# Volume per atom and density computed for crystals of two elements

We used VASP with PBEsol to calculate the volume per atom and density of 12 crystals of two elements, and the table summarizes what came out. The mean atomic mass needs no calculation, as it follows from the formula alone.

```
crystal,structure,mean atomic mass (u),volume per atom (Å³),density (g/cm³)
BeH2,fluorite,4,5.03,1.2
YB6,Pm-3m,22,9.68,3.8
TiB2,P6mm,23,8.35,4.6
Mg2Si,antifluorite,26,21.08,2.0
ZrO3,ReO3 type,35,17.61,3.3
CaCl2,fluorite,37,24.32,2.5
Al2Cu,P1,39,15.89,4.1
ZnS,CsCl type,49,15.43,5.2
AlAs,zinc blende,51,22.93,3.7
KBr,I4mm,60,35.13,2.8
RbBr,Amm2,83,35.12,3.9
MoTe2,fluorite,117,23.48,8.3
```

The volume per atom and the mean atomic mass broadly rise together: a larger volume per atom usually comes with a higher mean atomic mass. Mg2Si and ZnS run against this tendency. Although the volume per atom of Mg2Si is larger, 21.08 Å³ as against 15.43 Å³, its mean atomic mass (26 u) is lower than that of ZnS (49 u). A further case is CaCl2 compared with AlAs: the volume per atom of CaCl2 is larger (24.32 Å³ against 22.93 Å³), and still its mean atomic mass of 37 u is lower than the 51 u found for AlAs. Of all the crystals listed, KBr has the largest volume per atom (35.13 Å³) and BeH2 the smallest (5.03 Å³).